# Densities of states near the Fermi level of crystals that contain sulfur

Using SCAN in GPAW, we calculated the densities of states near the Fermi level of 13 crystals that contain sulfur, and the results are listed below. Structure relaxation was done separately, with PBE+D3(BJ), ahead of the calculations reported here. The mean atomic mass is not a calculated result. It follows directly from the formula.

| crystal | structure | DOS within 0.2 eV of the Fermi level (states/eV per atom) | mean atomic mass (u) |
|---|---|---|---|
| TiS2 | CdI2 type | 0.097 | 37.3 |
| ZrSnSe2S2 | Pm | 0.101 | 72.0 |
| TiSnSe2S2 | Pm | 0.193 | 64.8 |
| TaMoSe2S2 | P3m1 | 0.413 | 83.2 |
| NbSnS4 | P2/m | 0.426 | 56.6 |
| ZrMo2S6 | Cm | 0.561 | 52.8 |
| ReSeS | P-3m1 | 0.576 | 99.1 |
| ReSeS | R3m | 0.633 | 99.1 |
| Re2SeS3 | P3m1 | 0.703 | 91.3 |
| TaS2 | P6_3/mmc | 0.721 | 81.7 |
| ReTeS | P6_3mc | 0.732 | 115.3 |
| ReSeS | P-6m2 | 0.772 | 99.1 |
| NbTeS | P6_3mc | 1.054 | 84.2 |

At the top end of the density of states near the Fermi level range sits NbTeS with 1.054 states/eV per atom, and at the bottom end sits TiS2 with 0.097 states/eV per atom. Crystals with a higher mean atomic mass tend to have a higher density of states near the Fermi level as well, though there are exceptions. Exceptions exist. Take ZrSnSe2S2: its mean atomic mass, 72.0 u, is higher than that of ZrMo2S6, 52.8 u. Yet its density of states near the Fermi level, 0.101 states/eV per atom, is lower than that of ZrMo2S6, 0.561 states/eV per atom.